### The density, formation energy and mean nearest-neighbour distance of crystals of space group P6/mmm that contain phosphorus

For 6 crystals of space group P6/mmm that contain phosphorus, we calculated the density, formation energy and mean nearest-neighbour distance with PET-OMat-S, using UPET 0.3.1. The results are collected in the table below.

```
crystal  density (g/cm³)  formation energy (eV/atom)  mean nearest-neighbour distance (Å)
HfCo3P2             9.35                     -0.6699                                2.352
ScCo3P2             6.29                     -0.7482                                2.354
ZrCo3P2             7.31                     -0.7159                                2.361
LuCo3P2             8.91                     -0.7944                                2.373
CrP2                4.74                      0.4572                                2.451
MoP2                6.28                      0.4433                                2.497
```

Crystals with a higher density mostly show a smaller mean nearest-neighbour distance, although not every pair need follow this. LuCo3P2 and ScCo3P2 run against this pattern. LuCo3P2 has the higher density (8.91 g/cm³ vs. 6.29 g/cm³), and still its mean nearest-neighbour distance, 2.373 Å, is larger than the 2.354 Å found for ScCo3P2. Of all the entries, MoP2 reaches the largest mean nearest-neighbour distance (2.497 Å), while HfCo3P2 has the smallest mean nearest-neighbour distance (2.352 Å).